Below are the minimum optical phonon frequency and maximum zone-centre phonon frequency without LO shift of 17 crystals that contain antimony, each obtained from a MACE-MPA-0 calculation in MACE.

| crystal | structure | min. optical phonon at Γ (cm⁻¹) | max. phonon at Γ, no LO shift (cm⁻¹) |
|---|---|---|---|
| La2SbTe3 | P4/nmm | -71 | 150.81 |
| In2SbP | R-3m | 57 | 160.39 |
| Ga6Bi5Sb | Pmm2 | 30 | 184.13 |
| In5Sb2As3 | I-4m2 | 37 | 202.89 |
| Sc3Sb2S | P-3m1 | 91 | 230.26 |
| AlGa2SbAs2 | Imm2 | 67 | 316.41 |
| Al2SbP | P3m1 | 85 | 394.50 |
| Al4SbAsP2 | Cm | 75 | 402.32 |
| AlGa4BSb6 | Cm | 48 | 435.77 |
| In4SbAsN2 | P3m1 | 20 | 481.45 |
| CrSbN | P4/nmm | -107 | 493.34 |
| Al2Ga2Sb3N | Pm | -85 | 578.06 |
| MgSb2O5 | Cmcm | -205 | 610.96 |
| AuSn2SbO6 | Pmm2 | -191 | 715.94 |
| Ba2TaSbO6 | R-3 | -90 | 723.56 |
| Li2TaSbO6 | P4/m | -203 | 822.89 |
| TaBiSb2O10 | Pm | -105 | 850.61 |

For TaBiSb2O10 the maximum zone-centre phonon frequency without LO shift is 850.61 cm⁻¹, the highest maximum zone-centre phonon frequency without LO shift listed. For La2SbTe3 it is 150.81 cm⁻¹, the lowest maximum zone-centre phonon frequency without LO shift listed. A higher minimum optical phonon frequency mostly goes with a lower maximum zone-centre phonon frequency without LO shift in this table. One case against the trend: for Al4SbAsP2 the minimum optical phonon frequency is 75 cm⁻¹ and the maximum zone-centre phonon frequency without LO shift is 402.32 cm⁻¹, for La2SbTe3 the minimum optical phonon frequency is -71 cm⁻¹ and the maximum zone-centre phonon frequency without LO shift is 150.81 cm⁻¹. The higher minimum optical phonon frequency here comes with the higher maximum zone-centre phonon frequency without LO shift. Al2SbP and Ga6Bi5Sb also go against the tendency. The minimum optical phonon frequency of Al2SbP is higher (85 cm⁻¹ vs. 30 cm⁻¹), but its maximum zone-centre phonon frequency without LO shift (394.50 cm⁻¹) is higher than that of Ga6Bi5Sb (184.13 cm⁻¹). Mean maximum zone-centre phonon frequency without LO shift: 799.02 cm⁻¹ for the 3 crystals that contain tantalum, 382.66 cm⁻¹ for the rest. Phonon table: negative values mark imaginary frequencies. Any imaginary frequency indicates that the structure is not stable in this arrangement.